Point defects in crystals that contain arsenic: density of states near the Fermi level, outward shift of the neighbours and defect formation energy

This table gathers calculated density of states near the Fermi level, outward shift of the neighbours and defect formation energy for 8 point defects in crystals that contain arsenic. The calculations were done in the unnamed plane-wave code with r2SCAN.

| crystal | crystal structure | defect | DOS within 0.4 eV of the Fermi level (states/eV per atom) | mean outward shift of neighbours (Å) | defect formation energy (eV) |
|---|---|---|---|---|---|
| Nb2AsP | Imm2 | Nb vacancy (next to 2 As and 4 P), cell of 35 atoms | 0.42 | 0.00 | 4.248 |
| Al3In3Sb2AsP3 | Pmm2 | P vacancy (next to 3 Al and 1 In), cell of 47 atoms | 0.13 | -0.45 | 3.256 |
| AlB2AsP2 | Cm | P vacancy (3-fold site), +3% biaxial strain in the (10-10) plane, cell of 23 atoms | 0.13 | 0.86 | 2.846 |
| Al2Ga2AsPN2 | P2 | Ga-on-P antisite, cell of 32 atoms | 0.15 | 0.13 | 2.216 |
| Hf3As2S3 | P-62m | As vacancy, cell of 23 atoms | 0.20 | 0.24 | 1.744 |
| RbCd4As3 | R-3m | Cd-on-As antisite (8-fold site), cell of 32 atoms | 0.11 | -0.01 | 1.270 |
| Sn4As3 | R-3m | Sn vacancy (3-fold site), cell of 27 atoms | 0.34 | 0.11 | 0.808 |
| ThSc3As4 | Pm-3m | Sc-on-Th antisite, cell of 32 atoms | 0.25 | -0.10 | -0.795 |

Of the crystals in the table, the Nb vacancy in Nb2AsP has the highest defect formation energy, at 4.248 eV, and the Sc-on-Th antisite in ThSc3As4 has the lowest defect formation energy, at -0.795 eV. For these crystals, the outward shift of the neighbours and the defect formation energy seem to vary independently of each other. The 4 crystals that contain phosphorus have a mean defect formation energy of 3.142 eV, the others one of 0.757 eV. The defect energies are for neutral defects, with atoms exchanged with the pure elements.